### Point defects in crystals that contain gallium, calculated change in volume per atom and distance to the site's neighbours

GPAW calculations with r2SCAN+D3(BJ) provided the change in volume per atom and distance to the site's neighbours of the 10 point defects in crystals that contain gallium in the table.

```
crystal	crystal structure	defect	change in volume (%)	mean distance to neighbours (Å)
GaInTeSe	R3m	25% Pb	4.9	2.8689
Ga3Se2S	P3m1	Bi-doped, cell of 36 atoms	1.9	2.6390
GaInSe2	P-3m1	12.5% Pb, −1.2% biaxial strain in the (0001) plane	0.9	2.7609
GaIn3Se2S2	Pm	25% Br	0.8	2.8533
AlGaSbP	P3m1	25% Cd	0.8	2.6456
Ga7As2P5	R3m	Si-doped, cell of 42 atoms	0.4	2.3792
Ga4In2SbAs5	P3m1	20% Si	-1.1	2.4368
GaP	I-4m2	25% Zn, +1.5% biaxial strain in the (001) plane	-1.1	2.3447
GaS	R-3m	12.5% C	-4.6	1.9959
Ga3InTe4	P3m1	25% P	-8.3	2.3919
```

The table shows a tendency for the change in volume per atom to rise with the distance to the site's neighbours. Although GaIn3Se2S2 with 25% Br has a larger distance to the site's neighbours than Bi-doped Ga3Se2S (2.8533 Å and 2.6390 Å), its change in volume per atom of 0.8 % is smaller than the 1.9 % of Bi-doped Ga3Se2S. The tendency is also not followed by Ga3InTe4 with 25% P relative to GaP with 25% Zn: with a larger distance to the site's neighbours (2.3919 Å as opposed to 2.3447 Å), Ga3InTe4 with 25% P has a smaller change in volume per atom (-8.3 % as opposed to -1.1 %).